### Density of states near the Fermi level and work function in a set of films that contain silicon

For 9 films that contain silicon the calculated density of states near the Fermi level and work function are given below. The calculations used PBE and were run in SIESTA. All structures had first been relaxed using PBEsol.

```
crystal,crystal structure,film,DOS within 0.2 eV of the Fermi level (states/eV per atom),work function (eV)
BaCaSi4(110),C222_1,19.5 Å,0.27,2.3
ScSi(001),Cmcm,9.1 Å,0.52,3.5
HfMoSi(010),Pnma,5.2 Å,0.92,3.6
CoNiSiGe(010),Pmc2_1,11.6 Å,0.38,4.0
Ti2Si3Ge(100),C2,6.3 Å,0.64,4.0
Ta3Si2Ge4(001),C222,6.7 Å,0.98,4.0
TiPtSi2(100),Pmn2_1,7.1 Å,0.69,4.2
WMoSi4(100),C2/m,12.1 Å,0.44,4.4
NiPdSi2(100),Pmn2_1,10.2 Å,0.36,4.6
```

The largest work function in the table belongs to NiPdSi2(100) (4.6 eV), the smallest to BaCaSi4(110) (2.3 eV). Sorting by work function does not bring the densities of states near the Fermi level into any recognisable order.